Minimum direct gap and effective electron mass for a set of crystals that contain barium

Listed below are 8 crystals that contain barium with their minimum direct gap and effective electron mass. The values were calculated in CP2K 2026.2 at the PBE level. Structural relaxation had been done beforehand with PBEsol. The mean atomic mass in the table was not a result of the calculations but followed from the formula.

```
crystal         structure  mean atomic mass (u)  minimum direct gap (eV)  electron mass (mₑ)
BaSc2TiO6            Imm2                  37.1                      3.0                3.45
Ba3NbGa3Si2O14       P321                  43.2                      3.7                0.91
BaCaZr2O6            Pmm2                  45.6                      3.4                0.71
Ba3CaNb2O9       P6_3/mmc                  52.1                      3.2                1.00
Ba2TiSnO6          P4/mmm                  53.7                      2.1                0.67
BaCdWMoO8             I-4                  54.8                      2.7                0.90
Ba3HfPb2O9           Amm2                  76.6                      0.7                0.17
BaHg2Si2Se7            Pc                  95.6                      1.1                0.29
```

No crystal in the table had a minimum direct gap above that of Ba3NbGa3Si2O14, which was 3.7 eV, or below that of Ba3HfPb2O9, which was 0.7 eV. In most cases, a larger minimum direct gap went with a lower mean atomic mass. BaCaZr2O6 and BaSc2TiO6 went against this. With a minimum direct gap of 3.4 eV, BaCaZr2O6 exceeded BaSc2TiO6, at 3.0 eV, yet the mean atomic mass of BaCaZr2O6 was 45.6 u and thus higher than the 37.1 u of BaSc2TiO6.

Calculations of this kind did not show whether all of these crystals can be made, and some of them exist only on paper.